The density, elastic constant C12, Debye temperature and Young's modulus of 8 crystals that contain platinum were calculated with SevenNet-0 in SevenNet and are gathered in the table that follows.

| crystal | structure | density (g/cm³) | C12 (GPa) | elastic Debye temperature (K) | Young's modulus (GPa) |
|---|---|---|---|---|---|
| PtRhRu2 | P3m1 | 14.287 | 247.3 | 262 | 144.5 |
| FePt3 | Cu3Au type | 18.201 | 239.9 | 242 | 157.4 |
| CoPtSi | half-Heusler | 11.064 | 178.3 | 274 | 120.0 |
| Al2CoPt | P4/mmm | 9.743 | 151.5 | 273 | 99.8 |
| YPt3 | Cu3Au type | 15.897 | 146.0 | 217 | 123.2 |
| Nb6GaPt | Pm-3 | 9.677 | 133.7 | 285 | 129.8 |
| Al2NiPt | I4/mmm | 9.517 | 125.7 | 218 | 63.9 |
| Al2CuPt | P3m1 | 8.614 | 114.8 | 216 | 60.9 |

No crystal here exceeds FePt3 in density, and none falls below Al2CuPt, whose value of 8.614 g/cm³ compares with 18.201 g/cm³ for FePt3. Crystals with a higher elastic constant C12 tend to have a higher density as well, though the trend is not strict. Compare CoPtSi with YPt3. The former has the higher elastic constant C12, 178.3 GPa against 146.0 GPa, but its density is lower, 11.064 g/cm³ against 15.897 g/cm³. Separating out the 3 crystals that contain aluminium gives a mean density of 9.291 g/cm³ for that group and 13.825 g/cm³ for the remainder.